For 15 crystals of space group P-3m1 we calculated the minimum optical phonon frequency and maximum zone-centre phonon frequency without LO shift with MACE-MPA-0+D3(BJ) in MACE, and the table collects the results. The mean atomic mass is not a calculated result. It follows directly from the formula.

```json
[
  {"crystal": "LaYAl2O6", "min. optical phonon at Γ (cm⁻¹)": 99.2, "max. phonon at Γ, no LO shift (cm⁻¹)": 850.74, "mean atomic mass (u)": 37.8},
  {"crystal": "Ga2TeSe", "min. optical phonon at Γ (cm⁻¹)": 22.8, "max. phonon at Γ, no LO shift (cm⁻¹)": 271.95, "mean atomic mass (u)": 86.5},
  {"crystal": "BaHfAs2O8", "min. optical phonon at Γ (cm⁻¹)": -68.8, "max. phonon at Γ, no LO shift (cm⁻¹)": 943.30, "mean atomic mass (u)": 49.5},
  {"crystal": "YSc2N3", "min. optical phonon at Γ (cm⁻¹)": 155.2, "max. phonon at Γ, no LO shift (cm⁻¹)": 645.19, "mean atomic mass (u)": 36.8},
  {"crystal": "ZrPtS4", "min. optical phonon at Γ (cm⁻¹)": 28.1, "max. phonon at Γ, no LO shift (cm⁻¹)": 330.64, "mean atomic mass (u)": 69.1},
  {"crystal": "ZrSb2H2O6", "min. optical phonon at Γ (cm⁻¹)": -88.3, "max. phonon at Γ, no LO shift (cm⁻¹)": 1958.12, "mean atomic mass (u)": 39.3},
  {"crystal": "ScGa2InO6", "min. optical phonon at Γ (cm⁻¹)": 94.7, "max. phonon at Γ, no LO shift (cm⁻¹)": 653.00, "mean atomic mass (u)": 39.5},
  {"crystal": "BaSr2Zr3O9", "min. optical phonon at Γ (cm⁻¹)": -144.2, "max. phonon at Γ, no LO shift (cm⁻¹)": 800.45, "mean atomic mass (u)": 48.7},
  {"crystal": "La2O3", "min. optical phonon at Γ (cm⁻¹)": 95.0, "max. phonon at Γ, no LO shift (cm⁻¹)": 418.94, "mean atomic mass (u)": 65.2},
  {"crystal": "Mg3Sb2", "min. optical phonon at Γ (cm⁻¹)": 70.2, "max. phonon at Γ, no LO shift (cm⁻¹)": 250.09, "mean atomic mass (u)": 63.3},
  {"crystal": "BaSr2Ti3O9", "min. optical phonon at Γ (cm⁻¹)": -118.8, "max. phonon at Γ, no LO shift (cm⁻¹)": 795.65, "mean atomic mass (u)": 40.0},
  {"crystal": "BaHfN2O8", "min. optical phonon at Γ (cm⁻¹)": -110.2, "max. phonon at Γ, no LO shift (cm⁻¹)": 947.55, "mean atomic mass (u)": 39.3},
  {"crystal": "Sc2CdSnO6", "min. optical phonon at Γ (cm⁻¹)": 40.6, "max. phonon at Γ, no LO shift (cm⁻¹)": 656.28, "mean atomic mass (u)": 41.7},
  {"crystal": "SrCa2Te3", "min. optical phonon at Γ (cm⁻¹)": 69.1, "max. phonon at Γ, no LO shift (cm⁻¹)": 211.53, "mean atomic mass (u)": 91.8},
  {"crystal": "HfTiS4", "min. optical phonon at Γ (cm⁻¹)": 29.0, "max. phonon at Γ, no LO shift (cm⁻¹)": 350.05, "mean atomic mass (u)": 59.1}
]
```

In general, a higher mean atomic mass comes with a lower maximum zone-centre phonon frequency without LO shift in this table, with some exceptions. BaHfAs2O8 and YSc2N3 go against the trend. BaHfAs2O8 has the higher mean atomic mass of the two (49.5 u versus 36.8 u), but its maximum zone-centre phonon frequency without LO shift of 943.30 cm⁻¹ is higher than the 645.19 cm⁻¹ we get for YSc2N3.

There is a further exception when you compare BaSr2Zr3O9 with ScGa2InO6. The mean atomic mass of BaSr2Zr3O9 is higher (48.7 u versus 39.5 u). Its maximum zone-centre phonon frequency without LO shift is nevertheless higher, 800.45 cm⁻¹ against 653.00 cm⁻¹ for ScGa2InO6. If you scan the maximum zone-centre phonon frequency without LO shift column, the top value belongs to ZrSb2H2O6 with 1958.12 cm⁻¹ and the bottom value to SrCa2Te3 with 211.53 cm⁻¹. Look at the signs first. Imaginary phonon frequencies get printed as negative numbers, so a minus sign in this table means the crystal isn't stable in this arrangement.